Computed effective electron mass and band gap for crystals that contain sulfur

Listed are 8 crystals that contain sulfur with their effective electron mass and band gap, each calculated with RPBE in VASP 6.6.1. The calculations start from structures relaxed earlier with PBE.

```
crystal	structure	electron mass (mₑ)	band gap (eV)
AlGaIn2S6	R3	0.099	0.8
Cd2SeS	Cm	0.103	0.9
ZnSiS3	R3c	0.164	0.4
AlGaS3	R3c	0.165	1.5
Na2Bi2TeS3	Cm	0.226	1.2
Ta2S5	Pbam	0.396	0.6
Li2Be2GeS	P4mm	0.567	0.5
Ta2S5	Pmmn	1.037	1.1
```

The band gap ranges from 0.4 eV for ZnSiS3 to 1.5 eV for AlGaS3. No evident pattern links the effective electron mass to the band gap among these crystals. ZnSiS3 and AlGaS3 have nearly the same effective electron mass, 0.164 mₑ and 0.165 mₑ, but clearly different values of band gap, 0.4 eV and 1.5 eV. Measured band gaps are usually larger than those obtained with RPBE. Some of these crystals exist only on paper, and calculations of this kind cannot show whether all of them can be made.